# Calculated densities of crystals of space group P-3m1

Values of densities were computed with r2SCAN+D4 in VASP 6.6.1 for 7 crystals of space group P-3m1. They are listed below. The mean atomic mass depends only on the formula and is therefore not a calculated result.

| crystal | density (g/cm³) | mean atomic mass (u) |
|---|---|---|
| CaH2O2 | 2.33 | 14.82 |
| CaMg2As2 | 3.43 | 47.71 |
| SrMg2As2 | 3.83 | 57.21 |
| BaMg2As2 | 4.18 | 67.16 |
| Cd3H4O5 | 5.55 | 35.10 |
| Pr2O3 | 7.24 | 65.96 |
| Bi2Te | 8.71 | 181.85 |

Bi2Te has the highest density (8.71 g/cm³) and CaH2O2 the lowest (2.33 g/cm³). For most crystals in the table, a higher density corresponds to a higher mean atomic mass. The trend is broken by Cd3H4O5 and SrMg2As2. With 5.55 g/cm³, Cd3H4O5 has a higher density than SrMg2As2 with 3.83 g/cm³, but the mean atomic mass of Cd3H4O5 (35.10 u) is lower than that of SrMg2As2 (57.21 u). Each atom in SrMg2As2 takes up 24.8 Å³, compared with 10.5 Å³ in Cd3H4O5. This is why SrMg2As2 has the lower density despite its heavier atoms.